# Calculated density and volume per atom of crystals of space group Pm that contain silicon

SIESTA calculations with PBE gave the density and volume per atom of the 10 crystals of space group Pm that contain silicon tabulated below. Unlike the other columns, the mean atomic mass comes from the formula alone.

| crystal | mean atomic mass (u) | density (g/cm³) | volume per atom (Å³) |
|---|---|---|---|
| Si5GeSn2 | 56.31 | 3.792 | 24.7 |
| Zr2TiMoSi4 | 54.83 | 5.599 | 16.3 |
| Ni2Pt2Si3Ge | 83.05 | 9.643 | 14.3 |
| CoNi2IrSi4 | 60.11 | 7.772 | 12.8 |
| Ni2Pd2Si3Ge | 60.89 | 7.171 | 14.1 |
| Zr2TiNbSi4 | 54.45 | 5.451 | 16.6 |
| NiIrSi2 | 76.77 | 9.384 | 13.6 |
| Co2Pd2Si3Ge | 60.95 | 7.298 | 13.9 |
| Ni8Si3Ge | 52.20 | 7.616 | 11.4 |
| Ti5Ni2PdSi8 | 42.99 | 4.987 | 14.3 |

The volume per atom ranges from 11.4 Å³ for Ni8Si3Ge to 24.7 Å³ for Si5GeSn2. A higher density tends to go with a smaller volume per atom. Against this, Ni2Pt2Si3Ge has a higher density than Ni8Si3Ge (9.643 g/cm³ against 7.616 g/cm³) but a larger volume per atom (14.3 Å³ against 11.4 Å³). The higher density of Ni2Pt2Si3Ge follows from its mean atomic mass, 83.05 u against 52.20 u for Ni8Si3Ge, which outweighs its larger volume per atom. Crystals that contain nickel (6 in the table) average 13.4 Å³ in volume per atom, the remaining ones 17.9 Å³.